For 6 crystals that contain niobium, the volume per atom and density given below were calculated with PBE using VASP. Only the mean atomic mass is taken from the formula. The other values are calculated.

```json
[
  {"crystal": "NbSiC2", "structure": "Ima2", "volume per atom (Å³)": 12.415, "mean atomic mass (u)": 36.25, "density (g/cm³)": 4.85},
  {"crystal": "NbInS4", "structure": "Cmmm", "volume per atom (Å³)": 23.055, "mean atomic mass (u)": 55.99, "density (g/cm³)": 4.03},
  {"crystal": "NbAlWN3", "structure": "P-62c", "volume per atom (Å³)": 10.855, "mean atomic mass (u)": 57.62, "density (g/cm³)": 8.82},
  {"crystal": "HfTiNbN3", "structure": "I4mm", "volume per atom (Å³)": 10.823, "mean atomic mass (u)": 60.21, "density (g/cm³)": 9.24},
  {"crystal": "Ta2NbCN2", "structure": "Cm", "volume per atom (Å³)": 11.795, "mean atomic mass (u)": 82.47, "density (g/cm³)": 11.61},
  {"crystal": "Ta2NbWSe8", "structure": "P2/m", "volume per atom (Å³)": 21.883, "mean atomic mass (u)": 105.87, "density (g/cm³)": 8.03}
]
```

Crystals with a higher density mostly have a smaller volume per atom. The tendency does not hold for Ta2NbCN2 and NbAlWN3. Although Ta2NbCN2 has the higher density, 11.61 g/cm³ compared with 8.82 g/cm³, its volume per atom of 11.795 Å³ is larger than the 10.855 Å³ of NbAlWN3. The mean atomic mass of Ta2NbCN2 is 82.47 u, compared with 57.62 u for NbAlWN3. This explains why Ta2NbCN2 is denser even though its atoms take up more room, because density equals mean atomic mass divided by volume per atom. Of the crystals listed, 3 contain nitrogen. Their mean volume per atom is 11.158 Å³, compared with 19.118 Å³ for the others. Among these crystals, HfTiNbN3 has the smallest volume per atom, 10.823 Å³, while that of NbInS4 is largest, 23.055 Å³.